For each of 8 crystals that contain yttrium, the table gives the mean nearest-neighbour distance and formation energy as calculated with PET-MAD-S 1.6 in UPET.

```
crystal     structure  mean nearest-neighbour distance (Å)  formation energy (eV/atom)
YAgPb           P-62m                                 2.99                     −0.5154
Y5Si3H       P6_3/mcm                                 2.82                     −0.8066
Ba2YInSe5      Cmc2_1                                 2.81                     −1.9509
Y3AgAs2Te2      P-4m2                                 2.81                     −1.1201
Y2Br3Cl3           Pm                                 2.79                     −2.4495
YAuS2            P3m1                                 2.54                     −1.2674
LuYCl2F4       I4/mmm                                 2.25                     −3.7968
Y2AlGaN4         Pmm2                                 2.03                     −1.2694
```

The formation energy ranges from −3.7968 eV/atom for LuYCl2F4 to −0.5154 eV/atom for YAgPb. On the whole, a larger mean nearest-neighbour distance goes with a higher formation energy. Compare Ba2YInSe5 with YAuS2: the mean nearest-neighbour distance is 2.81 Å for Ba2YInSe5 and 2.54 Å for YAuS2, so larger for Ba2YInSe5, whereas the formation energy of Ba2YInSe5, −1.9509 eV/atom, is lower than that of YAuS2, −1.2674 eV/atom. Not all of the crystals considered here are necessarily obtainable in practice, as calculations of this kind cannot show that. Some are purely hypothetical.